### Tabulated elastic constant C12, maximum zone-centre phonon frequency without LO shift and formation energy for crystals of three elements

Here we turn to 13 crystals of three elements. Their elastic constant C12, maximum zone-centre phonon frequency without LO shift and formation energy, as listed in the table, come from calculations with PBEsol performed in GPAW 26.7.0.

```
crystal	C12 (GPa)	max. phonon at Γ, no LO shift (cm⁻¹)	formation energy (eV/atom)
Cd2TeSe (P3m1)	38.6	176	-0.4532
Li2CdSi (Heusler)	47.8	365	-0.1508
NaZnP (half-Heusler)	27.6	299	-0.2296
NaAuSe (P6_3/mmc)	92.5	152	-0.5275
ScAlO3 (R3c)	178.2	698	-3.3085
TaSiC2 (R3m)	124.4	719	0.1072
CsCd4P3 (P4/mmm)	18.3	265	-0.1865
NaAlGe (half-Heusler)	19.8	270	-0.0294
Lu2YF9 (P-3m1)	50.2	579	-4.0271
LiNbS3 (R-3)	28.4	397	-1.0375
Ba4GeBr4 (P-43m)	18.6	129	-1.5632
NaSbO3 (P4/mbm)	106.5	780	-1.5994
Li2ZnIr (F-43m)	87.5	439	-0.1303
```

The table shows a general tendency for the elastic constant C12 to rise with the maximum zone-centre phonon frequency without LO shift, even if individual crystals depart from it. The tendency is not without exceptions. Thus LiNbS3 has a higher maximum zone-centre phonon frequency without LO shift than NaAuSe (397 cm⁻¹ against 152 cm⁻¹), yet its elastic constant C12 is lower: 28.4 GPa compared with 92.5 GPa. Of the crystals listed, ScAlO3 has the highest elastic constant C12, at 178.2 GPa, and CsCd4P3 the lowest, at 18.3 GPa.